### Computed values for crystals of space group P6/mmm: elastic constant C13 and Debye temperature

The table covers 16 crystals of space group P6/mmm. Its columns give the elastic constant C13 and Debye temperature, as calculated with r2SCAN in VASP 6.6.1. Unlike the other values, the mean atomic mass follows directly from the formula.

```
crystal  mean atomic mass (u)  C13 (GPa)  elastic Debye temperature (K)
MoB2                    39.19      237.2                            767
TaB2                    67.52      208.7                            643
TiNbB4                  30.67      140.0                           1041
ZrB2                    37.61      121.8                            941
ScNbB4                  30.18      107.9                           1050
TiB2                    23.16      102.3                           1228
CrB2                    24.54      102.2                           1016
RhPb                   155.06       74.0                            257
CoSn                    88.82       70.1                            393
ScB2                    22.19       66.0                           1124
Zr                      91.22       46.5                            326
LaAg2                  118.22       45.8                            166
YGa2                    76.12       34.4                            386
SrIn2                  105.75       26.8                            187
SrHg2                  162.93       21.6                            140
WSe3                   105.19       21.5                            257
```

The lowest elastic constant C13 is found for WSe3, with 21.5 GPa. The highest is found for MoB2, with 237.2 GPa. The table shows a tendency. The higher the elastic constant C13, the higher the Debye temperature, in most cases. TaB2 and ScB2 are an exception. TaB2 has the higher elastic constant C13 (208.7 GPa against 66.0 GPa). Yet its Debye temperature is lower, at 643 K against 1124 K.